**Results table: change in volume per atom and distance to the site's neighbours of arsenic-doped crystals that contain phosphorus**

Calculated with PET-OMat-S in UPET 0.3.1, the change in volume per atom and distance to the site's neighbours of 9 arsenic-doped crystals that contain phosphorus are collected in the table below.

| crystal | crystal structure | defect | change in volume (%) | mean distance to neighbours (Å) |
|---|---|---|---|---|
| HfPN3 | Amm2 | As-doped, cell of 30 atoms | 1.760 | 1.83 |
| LiFeP | P4/nmm | As-doped, cell of 24 atoms | 1.250 | 2.33 |
| NiWP | P-62m | As-doped, cell of 27 atoms | 1.182 | 2.29 |
| Au2P3 | C2/m | As-doped, cell of 30 atoms | 0.948 | 2.38 |
| In5Sb2P3 | Imm2 | As-doped, cell of 30 atoms | 0.779 | 2.69 |
| PtP2 | Pa-3 | As-doped, cell of 48 atoms | 0.558 | 2.43 |
| CaP | P-62m | As-doped, cell of 72 atoms | 0.282 | 2.43 |
| Zr2Ge2PCl | P4mm | As-doped, cell of 24 atoms | 0.234 | 2.77 |
| Zn2PBr | R3m | As-doped, +1% biaxial strain in the (0001) plane, cell of 28 atoms | −0.002 | 2.40 |

As a general tendency, a larger change in volume per atom goes with a smaller distance to the site's neighbours in this table. Against the tendency, As-doped In5Sb2P3 shows a larger change in volume per atom than As-doped Zn2PBr (0.779 % vs. −0.002 %), while its distance to the site's neighbours is larger (2.69 Å vs. 2.40 Å). Distance to the site's neighbours ranges from 1.83 Å for As-doped HfPN3 up to 2.77 Å for As-doped Zr2Ge2PCl.